Table of effective hole mass, maximum zone-centre phonon frequency without LO shift and density for crystals of space group Pm

The table lists the effective hole mass, maximum zone-centre phonon frequency without LO shift and density of 7 crystals of space group Pm. All values were calculated with PBEsol in the unnamed plane-wave code.

| crystal | hole mass (mₑ) | max. phonon at Γ, no LO shift (cm⁻¹) | density (g/cm³) |
|---|---|---|---|
| AlGaSbP | 0.3 | 420 | 4.265 |
| Si2GeSnO8 | 1.4 | 875 | 5.609 |
| Ta3VO10 | 3.1 | 985 | 6.712 |
| Zn4SeS3 | 0.4 | 333 | 4.538 |
| Si4GePbN8 | 1.6 | 983 | 5.060 |
| Si5GeN8 | 1.1 | 1032 | 3.581 |
| YMgGaSnN4 | 2.4 | 646 | 5.244 |

The density is highest for Ta3VO10, at 6.712 g/cm³. It is lowest for Si5GeN8, at 3.581 g/cm³. In most cases, a higher density goes with a larger effective hole mass. There may be exceptions. The trend does not hold for AlGaSbP and Si5GeN8. AlGaSbP has a density of 4.265 g/cm³ and Si5GeN8 one of 3.581 g/cm³. Still, the effective hole mass of AlGaSbP is smaller: 0.3 mₑ against 1.1 mₑ.